The following table summarizes the densities of states near the Fermi level of 17 crystals that contain vanadium, as calculated with VASP 6.6.1 at the PBEsol+SOC level. All calculations were performed on geometries previously relaxed with r2SCAN. The mean atomic mass is included for reference and is derived from the chemical formula rather than from the calculations.

| crystal | structure | mean atomic mass (u) | DOS within 0.2 eV of the Fermi level (states/eV per atom) |
|---|---|---|---|
| VPt8 | I4/mmm | 179.1 | 1.064 |
| VAu3 | Cu3Au type | 160.5 | 0.923 |
| VPt | CsCl type | 123.0 | 1.697 |
| VRh3 | Cu3Au type | 89.9 | 0.606 |
| VRu3 | Cu3Au type | 88.5 | 1.187 |
| VGe2 | P6_222 | 65.4 | 0.625 |
| V3Pd | Pm-3n | 64.8 | 1.627 |
| V3Co | Pm-3n | 52.9 | 0.798 |
| V3Ni | Pm-3n | 52.9 | 1.494 |
| ZrTi2VN2 | Amm2 | 44.3 | 0.563 |
| VCdO3 | I4/mcm | 42.3 | 0.436 |
| VS | NiAs type | 41.5 | 0.773 |
| KBaV2O6 | Fm-3m | 37.4 | 0.220 |
| VSi2 | P6_422 | 35.7 | 0.583 |
| V2O3 | R-3c | 30.0 | 0.688 |
| Ca2VO4 | I4/mmm | 27.9 | 0.301 |
| VO2 | rutile | 27.6 | 0.513 |

The highest density of states near the Fermi level in the table is found for VPt (1.697 states/eV per atom), and the lowest for KBaV2O6 (0.220 states/eV per atom). Crystals with a higher mean atomic mass tend to have a higher density of states near the Fermi level as well. Contrary to this tendency, VRh3 has a higher mean atomic mass than V3Ni (89.9 u against 52.9 u), while its density of states near the Fermi level is lower (0.606 states/eV per atom against 1.494 states/eV per atom). Averaged over the 5 crystals that contain oxygen, the density of states near the Fermi level is 0.432 states/eV per atom. For the rest of the table, the average is 0.995 states/eV per atom.